A table of volume per atom and density for crystals of space group I-42d

We calculated the volume per atom and density of 9 crystals of space group I-42d with SCAN, using VASP 6.6.1. The table shows the results.

| crystal | volume per atom (Å³) | density (g/cm³) |
|---|---|---|
| MgSiN2 | 10.5 | 3.18 |
| CdSiAs2 | 23.8 | 5.07 |
| SiGe2Sn | 24.6 | 4.92 |
| BeSiN2 | 8.3 | 3.26 |
| CdGeAs2 | 25.2 | 5.52 |
| AgGaS2 | 21.3 | 4.70 |
| MgSiP2 | 20.7 | 2.29 |
| AlAgTe2 | 30.2 | 5.35 |
| MgSiAs2 | 23.3 | 3.61 |

The largest volume per atom belongs to AlAgTe2, at 30.2 Å³, while BeSiN2 has the smallest, at 8.3 Å³. Crystals with a higher density mostly have a larger volume per atom as well. BeSiN2 goes against this tendency: its density is higher than that of MgSiP2 (3.26 g/cm³ against 2.29 g/cm³), yet its volume per atom is smaller (8.3 Å³ against 20.7 Å³). Density equals the mean atomic mass divided by the volume per atom. With the mass in u and the volume in Å³, multiplying by 1.6605 gives the density in g/cm³. The series MgSiN2 10.5 Å³, MgSiP2 20.7 Å³, MgSiAs2 23.3 Å³ differs in only one element, taken further down the same group each time, and the volume per atom increases throughout.